Here we look at 10 point defects in crystals that contain gallium. For each one, the table gives the defect formation energy, maximum shift of a host atom and outward shift of the neighbours, calculated with SevenNet-0 using SevenNet.

```
crystal,crystal structure,defect,defect formation energy (eV),max. shift of a host atom (Å),mean outward shift of neighbours (Å)
Al3Ga2As2P3,Imm2,"Ga-on-Al antisite (site 2 of 2), cell of 30 atoms",0.350,0.01,0.011
Ga4As3P,I-42m,"Ga-on-As antisite (site 1 of 2), cell of 32 atoms",1.288,0.03,0.021
ThGaRh,P-62m,"Ga-on-Rh antisite (next to 3 Ga and 6 Th), cell of 27 atoms",0.905,0.09,0.039
AgGaS2,I-42d,"Ag vacancy, cell of 31 atoms",0.450,0.13,-0.118
GaInP2,P-4m2,"Ga-on-P antisite, cell of 32 atoms",1.282,0.14,0.064
Al2GaInO6,R3,"Ga-on-In antisite, cell of 40 atoms",-0.816,0.17,-0.108
GaInO3,R3c,"Ga vacancy, cell of 39 atoms",8.197,0.23,0.184
Al2GaIn3N6,P3m1,"Al-on-In antisite (site 3 of 3), cell of 36 atoms",-3.205,0.28,-0.217
Ga3AlAs4,Amm2,"Ga vacancy (site 1 of 2), cell of 31 atoms",2.085,0.29,-0.271
GaSb,I-4m2,"Sb-on-Ga antisite, cell of 32 atoms",0.082,0.38,0.115
```

For this set of crystals, there is no clear link between the defect formation energy and the maximum shift of a host atom. Of all the crystals in the table, the Sb-on-Ga antisite in GaSb has the largest maximum shift of a host atom, 0.38 Å, and the Ga-on-Al antisite in Al3Ga2As2P3 has the smallest, 0.01 Å. We can split the table into two groups: 3 crystals that contain phosphorus, with a mean maximum shift of a host atom of 0.06 Å, and the rest, with a mean of 0.22 Å.

The defects are neutral. Their energies assume that atoms are exchanged with the pure elements.